**Crystals that contain iodine: volume per atom, density and formation energy**

SevenNet 0.13.0 calculations at the SevenNet-0 level were carried out for 9 crystals that contain iodine, and the resulting volume per atom, density and formation energy are tabulated below. No calculation is required for the mean atomic mass, which is determined by the formula.

| crystal | structure | volume per atom (Å³) | density (g/cm³) | mean atomic mass (u) | formation energy (eV/atom) |
|---|---|---|---|---|---|
| PdPtAsI | P3m1 | 21.35 | 9.787 | 125.83 | -0.211 |
| CuAg2TeS3I | Cm | 25.45 | 5.137 | 78.75 | -0.135 |
| Cs2CuAsI6 | Fm-3m | 39.07 | 4.954 | 116.57 | -0.842 |
| K2Au2I3Cl3 | Fmm2 | 37.08 | 4.296 | 95.92 | -0.933 |
| CaI2 | Pnnm | 42.93 | 3.789 | 97.96 | -1.751 |
| KSnI3 | cubic perovskite | 48.16 | 3.713 | 107.70 | -0.988 |
| Cs3ScI6 | Fm-3m | 55.18 | 3.626 | 120.51 | -1.562 |
| Na6I5Cl | C2/m | 32.50 | 3.440 | 67.32 | -1.459 |
| K2ReICl5 | I4mm | 31.67 | 3.312 | 63.17 | -1.263 |

- The density ranges from 3.312 g/cm³ for K2ReICl5 to 9.787 g/cm³ for PdPtAsI.
- The formation energy is mostly higher where the density is higher.
- Against this trend, the formation energy of CaI2 (-1.751 eV/atom) is lower than that of K2ReICl5 (-1.263 eV/atom), even though the density of CaI2 (3.789 g/cm³) is higher than that of K2ReICl5 (3.312 g/cm³).

Some of these crystals exist only on paper, and calculations of this kind do not show whether all of them can be made.